# Calculated elastic constant C11 and density of states near the Fermi level for crystals with the Heusler structure that contain lead

Here I have collected elastic constant C11 and density of states near the Fermi level for 7 crystals with the Heusler structure that contain lead. All values were calculated with PBEsol, using Quantum ESPRESSO.

| crystal | C11 (GPa) | DOS within 0.2 eV of the Fermi level (states/eV per atom) |
|---|---|---|
| Li2MgPb | 40.9 | 0.2 |
| CdAg2Pb | 71.3 | 0.3 |
| CdCu2Pb | 80.2 | 0.3 |
| LiPd2Pb | 104.8 | 0.4 |
| YCu2Pb | 114.2 | 0.3 |
| YPd2Pb | 132.2 | 0.5 |
| TaNi2Pb | 202.8 | 0.5 |

Broadly, a higher elastic constant C11 comes with a higher density of states near the Fermi level in this table, although the pattern is not strict. For YCu2Pb and LiPd2Pb the order is different: YCu2Pb has the higher elastic constant C11 (114.2 GPa versus 104.8 GPa), while its density of states near the Fermi level (0.3 states/eV per atom) is lower than that of LiPd2Pb (0.4 states/eV per atom). The elastic constant C11 is highest for TaNi2Pb, with 202.8 GPa, and lowest for Li2MgPb, with 40.9 GPa.